Listed below are 7 crystals that contain titanium together with their formation energy and maximum zone-centre phonon frequency without LO shift. These quantities were computed with PET-MAD-S 1.6, and the calculations were run in UPET 0.3.1.

| crystal | structure | formation energy (eV/atom) | max. phonon at Γ, no LO shift (cm⁻¹) |
|---|---|---|---|
| MgTiF6 | R-3 | −3.786 | 653.7 |
| ZrTiSi2 | Pmc2_1 | −0.858 | 426.0 |
| TiTaNbC3 | P3m1 | −0.856 | 604.0 |
| ZrTi7Si8 | Pmmm | −0.527 | 396.0 |
| HfTi2TaSi8 | Pm | −0.496 | 454.0 |
| TiNbMo2 | Heusler | −0.092 | 246.8 |
| ScTi5 | P-62m | 0.038 | 250.3 |

Of all the entries, MgTiF6 shows the highest maximum zone-centre phonon frequency without LO shift (653.7 cm⁻¹), while TiNbMo2 shows the lowest maximum zone-centre phonon frequency without LO shift (246.8 cm⁻¹). The table shows a tendency for the formation energy to decrease as the maximum zone-centre phonon frequency without LO shift increases, such that crystals with a higher maximum zone-centre phonon frequency without LO shift mostly have a lower formation energy. TiTaNbC3 and ZrTiSi2 do not follow the tendency. The maximum zone-centre phonon frequency without LO shift is 604.0 cm⁻¹ for TiTaNbC3 and 426.0 cm⁻¹ for ZrTiSi2, so higher for TiTaNbC3, while the formation energy of TiTaNbC3 (−0.856 eV/atom) is higher than that of ZrTiSi2 (−0.858 eV/atom).